For 19 germanium vacancies, the outward shift of the neighbours, defect formation energy and maximum shift of a host atom have been calculated with PET-MAD-S 1.6, using UPET. The results are collected in the table below.

```
crystal     crystal structure                                                                             defect  mean outward shift of neighbours (Å)  defect formation energy (eV)  max. shift of a host atom (Å)
Si7Ge                      R3                                                       Ge vacancy, cell of 31 atoms                                  -0.4                          3.77                           1.19
Si2Ge9C                  P3m1                                         Ge vacancy (site 2 of 9), cell of 47 atoms                                  -0.3                          3.06                           0.37
Ge2Sn                   P-3m1                                        Ge vacancy (next to 4 Ge), cell of 23 atoms                                  -0.3                          2.45                           0.57
Ge                   P6_3/mmc                                         Ge vacancy (site 1 of 2), cell of 31 atoms                                  -0.3                          2.48                           0.39
TiPdGe                  P-62m                               Ge vacancy (next to 6 Pd and 3 Ti), cell of 26 atoms                                  -0.2                          1.34                           0.36
WSiGe                      Cm                          Ge vacancy (next to 2 Ge, 3 Si and 5 W), cell of 35 atoms                                  -0.1                          1.05                           0.27
Li2CdGe               Heusler                                                       Ge vacancy, cell of 31 atoms                                   0.0                          0.82                           0.07
Si2GeSn                  Pmm2                                                       Ge vacancy, cell of 31 atoms                                  -0.3                          2.32                           0.51
SiGe2                    C2/m                                         Ge vacancy (site 2 of 4), cell of 23 atoms                                  -0.3                          3.00                           0.37
Si7Ge6C                    Cm                                         Ge vacancy (site 2 of 6), cell of 27 atoms                                  -0.6                          2.77                           2.05
Ge2SnTe3                   Cm                                         Ge vacancy (site 1 of 2), cell of 23 atoms                                   0.1                         -0.08                           0.37
SiGe9                     R3m                                         Ge vacancy (site 2 of 9), cell of 29 atoms                                  -0.3                          2.69                           0.42
ZnGeAs2                 I-42d                                                       Ge vacancy, cell of 31 atoms                                  -0.1                          3.32                           0.13
TiWSiGe                  Pmm2                    Ge vacancy (next to 2 Ge, 4 Si, 4 Ti and 2 W), cell of 31 atoms                                  -0.1                          1.85                           0.75
GeP3                     R-3m                                                       Ge vacancy, cell of 31 atoms                                   0.1                          1.19                           0.20
Ge3SnTe3Se                 P1  Ge vacancy (site 3 of 3), −1% biaxial strain in the (001) plane, cell of 31 atoms                                   0.1                         -0.04                           0.24
Ge3C                     P3m1                                         Ge vacancy (next to 1 C), cell of 35 atoms                                   0.1                          0.23                           0.50
LaTiGe2                  Cmcm                                         Ge vacancy (5-fold site), cell of 31 atoms                                   0.0                          3.02                           0.06
GeSnSe4                   I-4              Ge vacancy, +0.8% biaxial strain in the (001) plane, cell of 29 atoms                                  -0.6                          2.11                           0.88
```

- A larger outward shift of the neighbours is, for the most part, accompanied by a smaller maximum shift of a host atom.
- One departure from the trend concerns the Ge vacancy in Ge3C and the Ge vacancy in TiPdGe. With an outward shift of the neighbours of 0.1 Å, the Ge vacancy in Ge3C lies above the Ge vacancy in TiPdGe at -0.2 Å, but its maximum shift of a host atom, 0.50 Å, is larger than that of the Ge vacancy in TiPdGe, 0.36 Å.
- A similar departure is observed when the Ge vacancy in Ge2SnTe3 is compared with the Ge vacancy in ZnGeAs2. The outward shift of the neighbours is larger for the Ge vacancy in Ge2SnTe3 (0.1 Å) than for the Ge vacancy in ZnGeAs2 (-0.1 Å), whereas the maximum shift of a host atom of the Ge vacancy in Ge2SnTe3 (0.37 Å) is larger than that of the Ge vacancy in ZnGeAs2 (0.13 Å).
- A distinction can be drawn between the 3 crystals that contain carbon, with a mean maximum shift of a host atom of 0.97 Å, and the rest, with 0.42 Å.
- The largest maximum shift of a host atom in the table belongs to the Ge vacancy in Si7Ge6C (2.05 Å), the smallest to the Ge vacancy in LaTiGe2 (0.06 Å).

The defects treated here are neutral. The energies correspond to atoms exchanged with the pure elements.